## Calculated band gaps for crystals that contain silicon

VASP 6.6.1 was used with G0W0@PBE to calculate band gaps. The calculations cover 13 crystals that contain silicon. The table below gives the results. The crystal structures were relaxed beforehand with PBE. The mean atomic mass is not a calculated result. It follows directly from the chemical formula.

```
crystal    structure  band gap (eV)  mean atomic mass (u)
Si3C5          P-43m          2.180                 18.04
MgSiO3           R3c          7.730                 20.08
TiSi5C6         P3m1          1.931                 21.70
Si3GeO8         C2/m          6.151                 23.74
Zr2TiSiO8      I-4m2          5.622                 32.20
Mg2HfSiO6         R3          6.912                 35.12
MgIn2SiO6      P-6m2          1.258                 37.80
ZrHfSi2O8      I-4m2          6.751                 37.82
Si3Ge         P2_1/m          0.778                 39.22
In2SiGeO7         Cm          3.998                 40.21
Cs2SiF6        Fm-3m         10.680                 45.32
SiSn3C4        P-43m          2.231                 54.03
SiPbC2         I-42d          1.650                 64.83
```

Of all crystals in the table, Cs2SiF6 has the largest band gap, with 10.680 eV. Si3Ge has the smallest, with 0.778 eV. In this table, the band gap and the mean atomic mass show no clear relation. Consider the 4 crystals that contain carbon. Their band gap averages 1.998 eV. The remaining crystals average 5.542 eV.

These calculations do not show whether all of the crystals can be made. Some of them exist only on paper.